# Computed outward shift of the neighbours, maximum shift of a host atom and defect formation energy for a set of silicon vacancies

Here you find 10 silicon vacancies with their outward shift of the neighbours, maximum shift of a host atom and defect formation energy, each calculated with PBE in VASP 6.6.1.

```
crystal	crystal structure	defect	mean outward shift of neighbours (Å)	max. shift of a host atom (Å)	defect formation energy (eV)
NbWMoSi6	I4mm	Si vacancy (next to 4 Mo, 5 Si and 1 W), cell of 35 atoms	-0.02	0.14	3.0
MgZnSi2N4	Pc	Si vacancy (site 2 of 2), cell of 31 atoms	0.24	0.28	11.3
Si	Cmcm	Si vacancy (site 1 of 3), cell of 35 atoms	-0.15	0.40	3.5
NbSi2	P6_222	Si vacancy, cell of 26 atoms	-0.02	0.10	2.6
W3Si5Ge	Fmm2	Si vacancy (next to 3 Ge, 2 Si and 5 W), cell of 26 atoms	-0.02	0.21	2.0
CoNiSi4	R-3m	Si vacancy (4-fold site), cell of 23 atoms	0.02	0.07	1.9
SiO2	C2	Si vacancy (site 2 of 3), cell of 23 atoms	0.44	1.46	7.6
Ti3IrSi4	Pm	Si vacancy (site 2 of 4), cell of 31 atoms	-0.01	0.16	1.2
ZrTa2Si6	C222	Si vacancy (10-fold site), cell of 35 atoms	-0.02	0.18	2.6
SiGeN2O	Cm	Si vacancy, cell of 29 atoms	0.13	0.38	12.4
```

You can see a tendency for the defect formation energy to be higher where the maximum shift of a host atom is larger. Compare the Si vacancy in W3Si5Ge and the Si vacancy in NbWMoSi6: the maximum shift of a host atom is 0.21 Å for the Si vacancy in W3Si5Ge and 0.14 Å for the Si vacancy in NbWMoSi6, while the defect formation energy is 2.0 eV and 3.0 eV. So the Si vacancy in W3Si5Ge has the larger maximum shift of a host atom but a lower defect formation energy. You find a further exception in the Si vacancy in Si and the Si vacancy in MgZnSi2N4. Although the Si vacancy in Si has the larger maximum shift of a host atom, 0.40 Å compared with 0.28 Å for the Si vacancy in MgZnSi2N4, its defect formation energy of 3.5 eV is lower than the 11.3 eV of the Si vacancy in MgZnSi2N4. The maximum shift of a host atom ranges from 0.07 Å for the Si vacancy in CoNiSi4 up to 1.46 Å for the Si vacancy in SiO2. The defects here are neutral, and the pure elements serve as the reference for the exchanged atoms.